**Density of states near the Fermi level and volume per atom of crystals that contain bismuth**

The 11 crystals that contain bismuth in the table are listed with their density of states near the Fermi level and volume per atom. These were obtained from calculations with r2SCAN in the unnamed code.

| crystal | DOS within 0.2 eV of the Fermi level (states/eV per atom) | volume per atom (Å³) |
|---|---|---|
| La2BiTe (I4_1/amd) | 0.5 | 35.610 |
| In4BiSbP2 (Cm) | 0.1 | 31.021 |
| Ga2InBi2P (P3m1) | 0.1 | 29.878 |
| AuBi2Sb2 (Aea2) | 0.4 | 28.828 |
| AlInBiP (R3m) | 0.1 | 28.536 |
| LiMgBi (P4/nmm) | 0.2 | 23.097 |
| Hf3Bi (P6_3/mmc) | 1.2 | 22.289 |
| AgAuPdBi (R-3m) | 0.3 | 19.296 |
| Ba2TaBiO6 (P4/mmm) | 0.1 | 15.837 |
| KLiBi2O6 (R3m) | 1.1 | 14.856 |
| BiVO4 (P4/mmm) | 0.3 | 10.732 |

For these crystals, the volume per atom gives no clear indication of the density of states near the Fermi level.